Formation energy, density and mean nearest-neighbour distance for crystals with the half-Heusler structure

For 13 crystals with the half-Heusler structure, formation energy, density and mean nearest-neighbour distance were calculated with MACE-MPA-0, using MACE. Unlike the other columns, mean atomic mass needs no calculation beyond the formula.

```
crystal  formation energy (eV/atom)  mean atomic mass (u)  density (g/cm³)  mean nearest-neighbour distance (Å)
NiGeC                         0.927                    48            6.835                                2.245
ZnAgN                         0.733                    62            7.533                                2.375
NiSnC                         1.163                    63            7.380                                2.401
TiCuMo                        0.954                    69            6.521                                2.579
ZrRuSi                       −0.409                    73            6.622                                2.618
VFeSb                        −0.120                    76            7.809                                2.508
ScAuSi                       −0.634                    90            7.657                                2.669
NbFeSb                       −0.335                    90            8.779                                2.552
NiPbC                         1.491                    93            9.763                                2.485
TbNiSb                       −0.910                   113            8.679                                2.763
HfNiSn                       −0.629                   119           10.377                                2.645
LaPdSn                       −0.849                   121            7.284                                2.998
PbICl                        −0.953                   123            5.732                                3.264
```

Of all crystals here, PbICl has the largest mean nearest-neighbour distance and NiGeC the smallest. A lower formation energy is mostly found in crystals whose mean nearest-neighbour distance is larger. An exception: NiPbC has a larger mean nearest-neighbour distance than NiGeC (2.485 Å against 2.245 Å), while its formation energy is higher (1.491 eV/atom against 0.927 eV/atom). TiCuMo and ZrRuSi match in mean nearest-neighbour distance (2.579 Å against 2.618 Å) but not in formation energy (0.954 eV/atom against −0.409 eV/atom). Down one group the mean nearest-neighbour distance rises steadily, as the series NiGeC 2.245 Å, NiSnC 2.401 Å, NiPbC 2.485 Å shows.